The table lists substitution energy and density of states near the Fermi level for 7 yttrium-doped crystals, calculated with PBEsol in VASP 6.6.1.

```
crystal,crystal structure,defect,substitution energy (eV),DOS within 0.4 eV of the Fermi level (states/eV per atom)
Zr2Hf3Sn,Pmm2,"Y-doped, cell of 24 atoms",0.52,0.96
LaCu2,P6/mmm,"Y-doped, cell of 36 atoms",-0.11,0.66
WN,WC type,"Y-doped, cell of 36 atoms",-2.78,0.48
Sc9ZrIn2,P4/mmm,"Y-doped, cell of 24 atoms",0.29,1.37
ZrHf,WC type,"Y-doped, −3% biaxial strain in the (0001) plane, cell of 36 atoms",0.46,1.10
TiVSi2,Cmmm,"Y-doped, cell of 32 atoms",0.08,0.72
ThTc2Si2,I4/mmm,"Y-doped, +1.6% biaxial strain in the (001) plane, cell of 25 atoms",0.39,0.86
```

Crystals with a higher density of states near the Fermi level mostly have a higher substitution energy. One exception is Y-doped Sc9ZrIn2 compared with Y-doped Zr2Hf3Sn: its density of states near the Fermi level is higher (1.37 states/eV per atom against 0.96 states/eV per atom), but its substitution energy is lower (0.29 eV against 0.52 eV). The mean substitution energy is 0.42 eV for the 3 crystals that contain zirconium and -0.60 eV for the remainder.

The defects are neutral, and their energies are for atoms exchanged with the pure elements.